This table collects 8 crystals of four elements. Their effective electron mass and band gap were calculated with VASP 6.6.1 at the LDA+U level. Structure relaxation was done in an earlier step, using PBE.

```
crystal     structure  electron mass (mₑ)  band gap (eV)
V2AsPO8          Amm2                 2.6          1.473
Na2MgMn3O8       R-3m                 1.0          1.160
SrTi2PbO6        Imm2                 0.8          2.605
Ca2ZrTiO6      P4/mmm                 0.6          2.660
Sr2TiSnO6        Amm2                 0.5          2.337
KLiTe2H2           Pm                 0.5          2.063
KNaTe2H2           Pm                 0.3          1.945
KCuTe2H2           Pm                 0.3          0.959
```

The largest band gap in this set belongs to Ca2ZrTiO6 (2.660 eV). The smallest belongs to KCuTe2H2 (0.959 eV). In this table, band gap and effective electron mass do not appear to be related in any clear way. The 3 crystals that contain titanium have a mean band gap of 2.534 eV. The others average 1.520 eV.